Below are density of states near the Fermi level and Fermi velocity for 9 crystals that contain nickel. The values come from LDA calculations run in CP2K. The crystal structures were relaxed beforehand with r2SCAN. Unlike the other columns, the mean atomic mass needs no calculation. The formula fixes it.

```
crystal             DOS within 0.2 eV of the Fermi level (states/eV per atom)  mean Fermi velocity (×10⁵ m/s)  mean atomic mass (u)
NiCuSb2 (P-3m1)                                                         0.387                             7.2                    91
InNi (CsCl type)                                                        0.467                             7.5                    87
ZrNi (Cmcm)                                                             0.683                             3.1                    75
CoNi2 (CdI2 type)                                                       1.193                             3.1                    59
VNi2 (Immm)                                                             0.866                             3.5                    56
CoNiSiGe (Pmm2)                                                         0.514                             3.2                    55
Ni3Si (Cu3Au type)                                                      0.555                             1.5                    51
NiSi (P4/mmm)                                                           0.442                             4.6                    43
NaNiO2 (C2/m)                                                           0.248                             1.4                    28
```

The density of states near the Fermi level ranges from 0.248 states/eV per atom for NaNiO2 to 1.193 states/eV per atom for CoNi2. No clear link between density of states near the Fermi level and mean atomic mass appears here.